### Crystals of space group R-3m and their density and elastic constant C12

Below you'll find 12 crystals of space group R-3m with their density and elastic constant C12. These are calculated values. The method was PET-OMat-S, run in UPET.

```
crystal	density (g/cm³)	C12 (GPa)
Pb5TeS4	7.50	27.00
TiCdBi2	9.06	41.79
AlFeAu2O4	9.63	65.99
Sc7AlN8	4.22	108.33
Li2ScTaRh4	9.25	108.74
NiRuGe4	7.52	113.44
Ti2NbAlRu4	8.71	135.42
Zr2Hf2NbN5	9.94	152.78
MnW3	16.61	174.44
TaNb	12.12	209.43
NiW	14.57	256.18
Zr2W3N5	12.15	302.01
```

The elastic constant C12 of Zr2W3N5 is the highest here, 302.01 GPa. The elastic constant C12 of Pb5TeS4 is the lowest, 27.00 GPa. Crystals with a higher elastic constant C12 mostly have a higher density as well. It is a tendency, not a strict rule. NiRuGe4 is one case that doesn't fit. Its elastic constant C12 of 113.44 GPa is higher than the 65.99 GPa of AlFeAu2O4. Its density of 7.52 g/cm³ is lower than the 9.63 g/cm³ of AlFeAu2O4.